Elastic constant C12 and linear thermal expansion coefficient at 300 K of crystals that contain lithium

We calculated the elastic constant C12 and linear thermal expansion coefficient at 300 K of 10 crystals that contain lithium with PBEsol, using VASP, and collect the values below.

| crystal | C12 (GPa) | linear thermal expansion at 300 K (×10⁻⁶/K) |
|---|---|---|
| LiNi2Si (Heusler) | 146 | 11.8 |
| LiGa2Pt (Heusler) | 110 | 15.3 |
| LiZnCu2 (Heusler) | 94 | 20.8 |
| LiMgRhSn (F-43m) | 82 | 14.3 |
| Li2PdSb (F-43m) | 68 | 18.3 |
| LiNbS2 (P6_3/mmc) | 54 | 12.0 |
| Li2AgPb (F-43m) | 43 | 24.0 |
| LiCd (Fd-3m) | 37 | 25.9 |
| LiMgSb (half-Heusler) | 24 | 15.7 |
| LiBr (rock salt) | 17 | 43.4 |

No crystal in the table exceeds the elastic constant C12 of LiNi2Si, and none falls below that of LiBr. As the linear thermal expansion coefficient at 300 K grows, the elastic constant C12 tends to fall, though not in every case.

Compare LiZnCu2 and LiNbS2: the linear thermal expansion coefficient at 300 K is 20.8 ×10⁻⁶/K for LiZnCu2 and 12.0 ×10⁻⁶/K for LiNbS2, while the elastic constant C12 is 94 GPa and 54 GPa. Against the tendency, the elastic constant C12 of LiZnCu2 is higher. For LiNi2Si the linear thermal expansion coefficient at 300 K is 11.8 ×10⁻⁶/K and the elastic constant C12 146 GPa. For LiNbS2 the values are 12.0 ×10⁻⁶/K and 54 GPa, close in the first and clearly different in the second.